## Crystals of space group P-4m2 that contain arsenic: elastic constant C44 and formation energy

What this table holds is the elastic constant C44 and formation energy of 15 crystals of space group P-4m2 that contain arsenic. None of it is measured: every value comes from PET-MAD-S 1.6 calculations run in UPET.

```
crystal,C44 (GPa),formation energy (eV/atom)
InBAsP,56.75,-0.004
Al4Bi3As,39.04,-0.112
GaInBiAs,33.51,-0.171
AlGaIn2Sb2As2,35.29,-0.313
Al4Sb3As,41.11,-0.327
In2AsP,37.04,-0.373
Ga3AgAs2Te2,27.90,-0.375
GaInAs2,42.36,-0.391
AlIn5As6,36.25,-0.410
Ga3AlAs4,51.99,-0.486
Al4As3P,54.42,-0.640
Al2AsP,57.23,-0.669
Na2MgZnAs2,27.18,-0.686
Al4AsP3,60.03,-0.701
ScAlAs2,6.37,-0.786
```

As far as this table goes, the formation energy and the elastic constant C44 have no clear connection. The mean formation energy is -0.277 eV/atom for the 6 crystals that contain indium and -0.531 eV/atom for all the rest. If you run down the column, InBAsP has the highest formation energy at -0.004 eV/atom, and ScAlAs2 has the lowest at -0.786 eV/atom.